# Band gaps of crystals of two elements

The table that follows gathers 11 crystals of two elements together with their band gaps. The values are not measured but calculated, with PW91 as implemented in ABINIT 10.8.3. The atomic positions and cell shapes are those obtained by an earlier relaxation with r2SCAN. The column of mean atomic masses stands apart from the others: its values follow from the composition alone. Band gaps calculated with PW91 are usually smaller than measured ones.

```json
[
  {"crystal": "W2C", "structure": "Pnnm", "mean atomic mass (u)": 127, "band gap (eV)": 0.000},
  {"crystal": "W2C", "structure": "P-31m", "mean atomic mass (u)": 127, "band gap (eV)": 0.000},
  {"crystal": "W2C", "structure": "Pbcn", "mean atomic mass (u)": 127, "band gap (eV)": 0.000},
  {"crystal": "W2C", "structure": "CdI2 type", "mean atomic mass (u)": 127, "band gap (eV)": 0.000},
  {"crystal": "VSi2", "structure": "P6_422", "mean atomic mass (u)": 36, "band gap (eV)": 0.000},
  {"crystal": "SnO2", "structure": "fluorite", "mean atomic mass (u)": 50, "band gap (eV)": 0.199},
  {"crystal": "CaH2", "structure": "P6_3/mmc", "mean atomic mass (u)": 14, "band gap (eV)": 0.686},
  {"crystal": "TiO2", "structure": "fluorite", "mean atomic mass (u)": 27, "band gap (eV)": 1.132},
  {"crystal": "CaH2", "structure": "rutile", "mean atomic mass (u)": 14, "band gap (eV)": 2.895},
  {"crystal": "CaH2", "structure": "Pnma", "mean atomic mass (u)": 14, "band gap (eV)": 3.048},
  {"crystal": "HfO2", "structure": "fluorite", "mean atomic mass (u)": 70, "band gap (eV)": 3.857}
]
```

A higher mean atomic mass goes, in most cases, with a smaller band gap. Consider HfO2 and CaH2 (P6_3/mmc). The mean atomic mass is 70 u for HfO2 and 14 u for CaH2 (P6_3/mmc), so HfO2 has the higher mean atomic mass. Its band gap, however, is larger: 3.857 eV, as against 0.686 eV. Averaged over the 4 crystals that contain carbon, the band gap is 0.000 eV. For the remaining crystals the mean is 1.688 eV.